### Table of volume per atom and formation energy for crystals of space group Pm-3 that contain nickel

The table holds calculated volume per atom and formation energy for 8 crystals of space group Pm-3 that contain nickel. The method was SevenNet-l3i5, and the program was SevenNet.

| crystal | volume per atom (Å³) | formation energy (eV/atom) |
|---|---|---|
| V6NiGe | 13.2 | -0.243 |
| Cr6FeNi | 11.5 | -0.004 |
| Ta6FeNi | 16.8 | -0.025 |
| V6FeNi | 12.7 | -0.196 |
| V6NiSn | 14.0 | -0.062 |
| V6NiSi | 12.8 | -0.317 |
| Mn6FeNi | 11.3 | -0.015 |
| FeNiW6 | 15.1 | 0.159 |

There is no clear connection between the formation energy and the volume per atom in these data. Of all the crystals, FeNiW6 has the highest formation energy. It is 0.159 eV/atom. At the other end stands V6NiSi, with -0.317 eV/atom. The mean formation energy is -0.205 eV/atom for the 4 crystals that contain vanadium. For the others it is 0.029 eV/atom. Going down the group in V6NiSi -0.317 eV/atom, V6NiGe -0.243 eV/atom, V6NiSn -0.062 eV/atom, the formation energy rises step by step.